For 8 crystals of space group P-3m1 that contain sulfur, band gaps were computed using LDA in Quantum ESPRESSO, and the results are collected below. Structures used here were first relaxed at the PBE+D3(BJ) level. The column for mean atomic mass is taken from the formula of each crystal.

```
crystal  mean atomic mass (u)  band gap (eV)
HfSeS                   96.51           0.47
In2SeS                  85.17           0.33
SnSeS                   76.58           0.00
WSnS4                   71.80           0.00
TaMoS4                  67.52           0.00
Ga2SeS                  62.62           0.97
Ti2Se3S                 60.78           0.00
Al2SeS                  41.25           1.11
```

In Al2SeS 1.11 eV, Ga2SeS 0.97 eV, In2SeS 0.33 eV, only one element changes, moving down its group, and each step lowers the band gap. The band gap and the mean atomic mass do not follow each other in any clear way here.

With LDA, calculated band gaps usually come out smaller than measured values.